## Calculated elastic constant C11 and Poisson's ratio for crystals that contain palladium

The values below were calculated, not measured. They cover elastic constant C11 and Poisson's ratio for 16 crystals that contain palladium and were obtained with EAM in LAMMPS.

| crystal | C11 (GPa) | Poisson's ratio |
|---|---|---|
| Fe2CoNi4Pd (P4/mmm) | 253 | 0.332 |
| Fe3Pd4Pt (P4/mmm) | 286 | 0.352 |
| Fe2NiPd (P4/mmm) | 173 | 0.356 |
| Zr2FePd3 (R-3m) | 305 | 0.365 |
| Co5Pd (P-3m1) | 257 | 0.352 |
| CoNi4Pd2Pt (P4mm) | 240 | 0.355 |
| FeAuPd6 (P4/mmm) | 229 | 0.381 |
| Fe4Pd3 (R-3m) | 248 | 0.352 |
| NiPd (I4_1/amd) | 184 | 0.367 |
| Fe2Pd9Pt (P4/mmm) | 249 | 0.364 |
| Fe3PdPt3 (R3) | 326 | 0.387 |
| Fe2PdPt5 (I4/mmm) | 384 | 0.370 |
| CoNi3Pd4 (R-3m) | 250 | 0.355 |
| Co3Pd3Pt2 (P4mm) | 292 | 0.371 |
| Co2Ni2Pd (R-3m) | 274 | 0.335 |
| FePd (P4/mmm) | 268 | 0.357 |

At the top of the range in elastic constant C11 stood Fe2PdPt5 with 384 GPa, and at the bottom Fe2NiPd with 173 GPa. In this set, elastic constant C11 and Poisson's ratio appeared unrelated. Crystals that contain nickel, 6 in all, averaged 229 GPa in elastic constant C11, against 284 GPa for the remaining ones.